The following table gives the calculated maximum atomic spin moment and density of states near the Fermi level of 11 point defects in crystals that contain manganese. The calculations were carried out with PBE in GPAW. Relaxation of the crystal structures had been carried out with PBEsol before the present calculations were made.

| crystal | crystal structure | defect | max. spin moment of an atom (μB) | DOS within 0.4 eV of the Fermi level (states/eV per atom) |
|---|---|---|---|---|
| Mn2CdSi | P4/mmm | 25% In | 2.3 | 0.639 |
| MnNi2Sn | Heusler | 25% Sb | 3.4 | 0.622 |
| MnTe | NiAs type | Cd-doped, cell of 36 atoms | 3.9 | 0.366 |
| Mn3Fe3Si2 | P-6m2 | 25% Ga | 1.5 | 1.034 |
| MnGaCu2Te4 | I-4 | Sn-doped, cell of 32 atoms | 3.9 | 0.281 |
| MnCu2SnS4 | I-42m | 25% Pd | 3.7 | 0.325 |
| MnAuSb | half-Heusler | Fe-doped, cell of 24 atoms | 4.1 | 0.564 |
| MnZn | CsCl type | 25% Ni | 2.7 | 0.548 |
| MnAu | CsCl type | Mn-on-Au antisite, cell of 32 atoms | 3.7 | 0.677 |
| ScMnSi | P-62m | 16.7% As | 2.1 | 0.584 |
| Mn3Ge | Cu3Au type | 25% Si | 1.6 | 1.047 |

As a rule, though not without exceptions, the crystals with the larger maximum atomic spin moments are those with the lower densities of states near the Fermi level. Comparison of Fe-doped MnAuSb with MnCu2SnS4 with 25% Pd shows a departure from this pattern. The maximum atomic spin moment of Fe-doped MnAuSb is larger (4.1 μB compared with 3.7 μB), whereas its density of states near the Fermi level is higher (0.564 states/eV per atom compared with 0.325 states/eV per atom). A similar exception is presented by the Mn-on-Au antisite in MnAu relative to ScMnSi with 16.7% As. The maximum atomic spin moment of the Mn-on-Au antisite in MnAu is larger (3.7 μB against 2.1 μB), while its density of states near the Fermi level is higher, with 0.677 states/eV per atom compared with 0.584 states/eV per atom. Of all entries, the maximum atomic spin moment of Fe-doped MnAuSb is the largest, with 4.1 μB. The maximum atomic spin moment of Mn3Fe3Si2 with 25% Ga is the smallest, with 1.5 μB. When the 3 crystals that contain silicon are taken separately, their maximum atomic spin moments average 2.0 μB. The other crystals average 3.4 μB.